For 10 crystals that contain lithium I have computed the minimum optical phonon frequency and density of states near the Fermi level with r2SCAN, using GPAW 26.7.0. The results are collected in the table below. I have included the mean atomic mass for reference. It is taken from the formula, not computed.

```
crystal            mean atomic mass (u)  min. optical phonon at Γ (cm⁻¹)  DOS within 0.2 eV of the Fermi level (states/eV per atom)
LiCdAuSn (F-43m)                    109                             84.0                                                      0.227
LiAg2Sn (Heusler)                    85                             82.7                                                      0.228
Li2TlCd (F-43m)                      83                            106.5                                                      0.248
Li2AuSn (F-43m)                      82                            111.9                                                      0.246
Li2CdIr (F-43m)                      80                            137.2                                                      0.321
NaLi2Pb (Heusler)                    61                            132.4                                                      0.416
Li2AgSn (F-43m)                      60                            120.8                                                      0.260
Li3Pb (Fm-3m)                        57                            193.9                                                      0.314
Li2CuSn (F-43m)                      49                            136.7                                                      0.252
Li2AlRu (F-43m)                      35                            251.3                                                      0.360
```

- The minimum optical phonon frequency ranges from 82.7 cm⁻¹ for LiAg2Sn to 251.3 cm⁻¹ for Li2AlRu.
- A higher minimum optical phonon frequency goes, in most cases, with a lower mean atomic mass.
- I note an exception in Li2CdIr and Li2AgSn. Although Li2CdIr has a higher minimum optical phonon frequency (137.2 cm⁻¹) than Li2AgSn (120.8 cm⁻¹), its mean atomic mass of 80 u is higher than the 60 u found for Li2AgSn.
- If I take only the 5 crystals that contain tin, the mean minimum optical phonon frequency comes to 107.2 cm⁻¹. The remaining crystals give a mean of 164.3 cm⁻¹.
- Similar minimum optical phonon frequencies do not imply similar mean atomic masses, as Li2CdIr and Li2CuSn show: 137.2 cm⁻¹ and 136.7 cm⁻¹ in minimum optical phonon frequency, but 80 u and 49 u in mean atomic mass.
- The series Li2CuSn 136.7 cm⁻¹, Li2AgSn 120.8 cm⁻¹, Li2AuSn 111.9 cm⁻¹ differs in a single element, taken from successive rows of one group, and the minimum optical phonon frequency drops steadily along it.